### The change in volume per atom, distance to the site's neighbours and density of states near the Fermi level of point defects in crystals that contain hafnium from calculations

In this section we compare 7 point defects in crystals that contain hafnium. With LDA in SIESTA, we calculate their change in volume per atom, distance to the site's neighbours and density of states near the Fermi level, which the table lists.

| crystal | crystal structure | defect | change in volume (%) | mean distance to neighbours (Å) | DOS within 0.4 eV of the Fermi level (states/eV per atom) |
|---|---|---|---|---|---|
| HfNbS4 | P2/m | Sb-doped, cell of 24 atoms | 4.20 | 2.624 | 0.269 |
| Hf2TlC | P6_3/mmc | 12.5% S | 1.72 | 2.392 | 0.302 |
| HfTaW2Se8 | P-6m2 | 4.17% P | -0.92 | 2.494 | 0.338 |
| Hf2Ti3N5 | Immm | 10% Se | 7.17 | 2.445 | 0.378 |
| HfTi5N6 | P2/m | 20% W | 1.24 | 2.131 | 0.379 |
| Hf3Te2 | I4/mmm | 25% S | -3.96 | 2.630 | 0.543 |
| ZrHfMo4 | F-43m | 25% Cr | -4.74 | 2.578 | 0.665 |

The highest density of states near the Fermi level we find is that of ZrHfMo4 with 25% Cr, 0.665 states/eV per atom, and the lowest density of states near the Fermi level is that of Sb-doped HfNbS4, 0.269 states/eV per atom. Most crystals follow one pattern here: the higher the density of states near the Fermi level, the smaller the change in volume per atom. Hf2Ti3N5 with 10% Se does not follow this trend. Its density of states near the Fermi level is higher than that of Hf2TlC with 12.5% S (0.378 states/eV per atom against 0.302 states/eV per atom), but its change in volume per atom is larger (7.17 % against 1.72 %). With a density of states near the Fermi level of 0.378 states/eV per atom for Hf2Ti3N5 with 10% Se and 0.379 states/eV per atom for HfTi5N6 with 20% W, the two crystals are almost equal in this respect, yet the change in volume per atom is 7.17 % for Hf2Ti3N5 with 10% Se and 1.24 % for HfTi5N6 with 20% W.